For each of 12 crystals with the cubic Laves structure, the table shows the maximum zone-centre phonon frequency without LO shift and lattice parameter a. These are calculated values (PBE, VASP).

```json
[
  {"crystal": "HfCr2", "max. phonon at Γ, no LO shift (cm⁻¹)": 347.1, "a (Å)": 7.084},
  {"crystal": "HfV2", "max. phonon at Γ, no LO shift (cm⁻¹)": 256.4, "a (Å)": 7.315},
  {"crystal": "HfMo2", "max. phonon at Γ, no LO shift (cm⁻¹)": 332.5, "a (Å)": 7.568},
  {"crystal": "NaPt2", "max. phonon at Γ, no LO shift (cm⁻¹)": 232.1, "a (Å)": 7.576},
  {"crystal": "ZrW2", "max. phonon at Γ, no LO shift (cm⁻¹)": 256.4, "a (Å)": 7.657},
  {"crystal": "HfTa2", "max. phonon at Γ, no LO shift (cm⁻¹)": 228.0, "a (Å)": 7.840},
  {"crystal": "NaAg2", "max. phonon at Γ, no LO shift (cm⁻¹)": 200.2, "a (Å)": 8.020},
  {"crystal": "Au2Bi", "max. phonon at Γ, no LO shift (cm⁻¹)": 171.7, "a (Å)": 8.082},
  {"crystal": "Au2Pb", "max. phonon at Γ, no LO shift (cm⁻¹)": 165.0, "a (Å)": 8.116},
  {"crystal": "NaCd2", "max. phonon at Γ, no LO shift (cm⁻¹)": 159.9, "a (Å)": 8.511},
  {"crystal": "LaSc2", "max. phonon at Γ, no LO shift (cm⁻¹)": 153.0, "a (Å)": 9.020},
  {"crystal": "CsZn2", "max. phonon at Γ, no LO shift (cm⁻¹)": 83.2, "a (Å)": 9.116}
]
```

Ordering the crystals by rising lattice parameter a puts them roughly in order of falling maximum zone-centre phonon frequency without LO shift. Compare HfMo2 and HfV2. The lattice parameter a is 7.568 Å for HfMo2 and 7.315 Å for HfV2, so HfMo2 has the larger lattice parameter a. Still, its maximum zone-centre phonon frequency without LO shift of 332.5 cm⁻¹ is higher than the 256.4 cm⁻¹ of HfV2. Crystals that contain hafnium (4 of them) average 7.452 Å in lattice parameter a, against 8.262 Å for the remainder.